This table collects the minimum direct gaps of 7 crystals of three elements. The values come from WC calculations carried out in FLEUR. Relaxation of the structures was done separately, with PBEsol, before the present calculations. The column of mean atomic mass derives from composition alone.

| crystal | minimum direct gap (eV) | mean atomic mass (u) |
|---|---|---|
| ZnCo2S4 (spinel) | 0.68 | 44.50 |
| ScTaO4 (P-4m2) | 2.96 | 48.32 |
| Zn4SeS3 (P-43m) | 1.76 | 54.58 |
| Hf3GeO8 (P-4m2) | 1.18 | 61.34 |
| Ca3AsBr3 (Pm-3m) | 1.51 | 62.12 |
| Ca3AsCl3 (Pm-3m) | 1.67 | 43.07 |
| YTaO4 (P-4m2) | 2.85 | 55.64 |

The largest minimum direct gap in the table belongs to ScTaO4 (2.96 eV), the smallest to ZnCo2S4 (0.68 eV). Knowing the minimum direct gap of a crystal in this table says little about its mean atomic mass. For the 3 entries that contain oxygen, the mean minimum direct gap comes to 2.33 eV. For the rest it is 1.41 eV.